The table lists the mean nearest-neighbour distance and density of 9 crystals of space group P-4m2, which we calculate with PBE in GPAW.

| crystal | mean nearest-neighbour distance (Å) | density (g/cm³) |
|---|---|---|
| HfSnS4 | 2.52 | 5.4 |
| Li2ZnCdP2 | 2.55 | 4.0 |
| Ti2Pt2SiGe | 2.57 | 9.3 |
| Ni2PCl | 2.22 | 4.8 |
| InCuSe2 | 2.50 | 5.5 |
| HgPbSe2 | 2.80 | 6.6 |
| SiGe2C | 2.17 | 4.5 |
| GaInBi2 | 2.84 | 6.8 |
| MnFeNi4Pd2 | 2.59 | 9.2 |

Where the density is higher, the mean nearest-neighbour distance is usually larger too. An exception is Ti2Pt2SiGe, whose density of 9.3 g/cm³ is higher than that of HgPbSe2 (6.6 g/cm³), while its mean nearest-neighbour distance, 2.57 Å, is smaller than that of HgPbSe2, 2.80 Å.